Calculated values of the density of states near the Fermi level and net spin moment per atom for 7 crystals that contain sulfur are collected in the table. The calculations used LDA in FLEUR. The crystal structures were relaxed beforehand with rVV10, a different method from the one used for these values.

\begin{tabular}{lrr}
\hline
crystal & DOS within 0.2 eV of the Fermi level (states/eV per atom) & net moment per atom (μB) \\
\hline
Re2TeS3 (P3m1) & 0.9 & 0.00 \\
TiTeS (P-6m2) & 0.8 & 0.01 \\
ReSnSe2S2 (P-3m1) & 0.7 & 0.10 \\
CrGa2S4 (P-3m1) & 0.6 & 0.46 \\
HfVS4 (P-3m1) & 0.3 & 0.17 \\
MnGa2S4 (P-3m1) & 0.3 & 0.68 \\
Ga2CoS4 (P-3m1) & 0.3 & 0.14 \\
\hline
\end{tabular}

Of all the crystals listed, MnGa2S4 has the largest net spin moment per atom (0.68 μB) and Re2TeS3 the smallest (0.00 μB). In most cases, a crystal with a higher density of states near the Fermi level has a smaller net spin moment per atom. CrGa2S4 goes against this tendency. Its density of states near the Fermi level is higher than that of Ga2CoS4 (0.6 states/eV per atom against 0.3 states/eV per atom), yet its net spin moment per atom, 0.46 μB, is larger than the 0.14 μB of Ga2CoS4.